Table of calculated minimum direct gap and ionisation energy for films with (11-20) faces

For 13 films with (11-20) faces, the minimum direct gap and ionisation energy were calculated with LDA. The calculations were performed with VASP 6.6.1, and the results are collected in the table. Prior to these calculations, all structures had been relaxed with PBE.

```
crystal,crystal structure,film,minimum direct gap (eV),ionisation energy (eV)
Pb2PF(11-20),R-3m,8.3 Å,0.32,4.29
Si(11-20),R-3,"16.5 Å, H-capped",0.35,4.51
AlIn2As3(11-20),P3m1,6.4 Å,0.71,5.31
SiGe2Sn(11-20),R3m,"8.4 Å, H-capped",1.08,4.70
Ge(11-20),R-3,"7.5 Å, H-capped",1.10,4.80
HgCdSe2(11-20),P3m1,6.6 Å,1.25,5.95
Si3Sn(11-20),R3m,"6.1 Å, H-capped",1.37,4.96
Al2AsP(11-20),R3m,11.9 Å,1.47,5.66
Al2InP3(11-20),P3m1,8.0 Å,1.53,5.77
SiGe(11-20),P-3m1,"7.9 Å, H-capped",1.57,4.90
BeSe(11-20),wurtzite,11.0 Å,3.00,6.24
MgSiO3(11-20),R3c,7.3 Å,3.48,7.04
KCaCO3F(11-20),P-6m2,7.7 Å,3.77,6.01
```

- The ionisation energy ranges from 4.29 eV for Pb2PF(11-20) to 7.04 eV for MgSiO3(11-20).
- In general, a higher ionisation energy is accompanied by a larger minimum direct gap.
- An exception to this trend is HgCdSe2(11-20): its ionisation energy is higher than that of SiGe(11-20) (5.95 eV vs 4.90 eV), yet its minimum direct gap is smaller (1.25 eV vs 1.57 eV).
- HgCdSe2(11-20) and KCaCO3F(11-20) have nearly the same ionisation energy (5.95 eV and 6.01 eV), but their minimum direct gaps differ clearly (1.25 eV and 3.77 eV).
- The mean ionisation energy amounts to 4.80 eV for the 3 crystals that contain germanium and to 5.57 eV for all other crystals in the table.